# Crystals of the CsCl type: density and Fermi velocity

This covers 6 crystals of the CsCl type. For each one the table gives density and Fermi velocity, calculated with LDA in the unnamed code.

| crystal | density (g/cm³) | mean Fermi velocity (×10⁵ m/s) |
|---|---|---|
| NiSn | 9.7 | 6.1 |
| FeNi | 9.0 | 2.5 |
| AlCu | 6.0 | 8.7 |
| TiRh | 8.9 | 3.6 |
| YZn | 6.1 | 2.7 |
| MnNi | 8.3 | 3.0 |

In this set, density and Fermi velocity look unrelated.